# Point defects in crystals that contain ruthenium compared by change in volume per atom and distance to the site's neighbours

Below are 18 point defects in crystals that contain ruthenium with their change in volume per atom and distance to the site's neighbours, all computed at the r2SCAN level using the unnamed plane-wave code.

| crystal | crystal structure | defect | change in volume (%) | mean distance to neighbours (Å) |
|---|---|---|---|---|
| RhRu5 | Pmm2 | 12.5% Ag | 0.5 | 2.7241 |
| Al2Ru | Fddd | 25% Mn | 0.0 | 2.6401 |
| RuWO5 | Amm2 | 5% N, +0.75% biaxial strain in the (100) plane | −0.1 | 1.8223 |
| TiAlRu2 | Heusler | Hf-doped, cell of 32 atoms | 1.2 | 2.6733 |
| TiRu | CsCl type | Mo-doped, cell of 32 atoms | 0.0 | 2.6571 |
| Ru | fcc | Zn-doped, cell of 27 atoms | 0.1 | 2.7238 |
| SrRuTeO6 | P312 | F-doped, cell of 27 atoms | 1.0 | 2.1837 |
| BaRu2O6 | P-31m | 5.56% Cl | 2.9 | 2.4680 |
| Rh2Ru5 | C2/m | Ir-doped, cell of 35 atoms | 0.1 | 2.6882 |
| BaRuO3 | P6_3/mmc | F-doped, cell of 30 atoms | 0.4 | 2.1736 |
| RuSe2 | Pa-3 | Ta-doped, cell of 24 atoms | 2.8 | 2.5913 |
| Al5Cu3Ru2 | P4/mmm | Zn-doped, cell of 40 atoms | 0.1 | 2.7616 |
| AlGa5Ru6 | Pmmm | 8.33% Cu | −0.1 | 2.6383 |
| Ru2B3 | P6_3/mmc | 2.38% Ga | 1.5 | 2.0690 |
| SrRu2O6 | P-31m | N-doped, cell of 27 atoms | 0.1 | 1.8023 |
| Pt3Ru5 | Pmm2 | 16.7% Au | 0.9 | 2.7696 |
| Nb3Ru | P4/mmm | Ti-doped, cell of 32 atoms | −0.3 | 2.7902 |
| RuSi | P2_13 | Ni-doped, cell of 64 atoms | −0.5 | 2.6546 |

Here the distance to the site's neighbours does not follow the change in volume per atom in any obvious way.